Using VASP with optB86b-vdW, I calculated the band gaps of 12 crystals that contain oxygen, as listed below. All structures had been relaxed with PBE first, and the calculations here were done on those. The mean atomic mass did not need a calculation and simply followed from the chemical formula.

| crystal | mean atomic mass (u) | band gap (eV) |
|---|---|---|
| Sr2ZrHfO6 (Pmna) | 54 | 3.68 |
| BaZrO3 (I4/mcm) | 55 | 3.19 |
| NaTaO3 (P4/mbm) | 50 | 2.28 |
| MgZrO3 (I4/mcm) | 33 | 2.11 |
| SrCaTi2O6 (Pmm2) | 32 | 2.02 |
| SrMoGeO6 (P312) | 39 | 1.89 |
| HfSn2O6 (P-3m1) | 57 | 1.35 |
| NaCuO (I4/mmm) | 34 | 1.26 |
| K2Nb2Se3O3 (R3m) | 55 | 0.00 |
| NbPb2BiO6 (P4/mmm) | 81 | 0.00 |
| HfV2O6 (P-3m1) | 42 | 0.00 |
| BaPbSO6 (F-43m) | 53 | 0.00 |

A close pair in mean atomic mass was Sr2ZrHfO6 and K2Nb2Se3O3, at 54 u and 55 u. Their band gap was not close at all: 3.68 eV and 0.00 eV. Plotting the band gap against the mean atomic mass for these crystals gave no clear pattern. I split the table into the 3 crystals that contain zirconium and the remainder. The mean band gap was 2.99 eV for the first group and 0.98 eV for the second.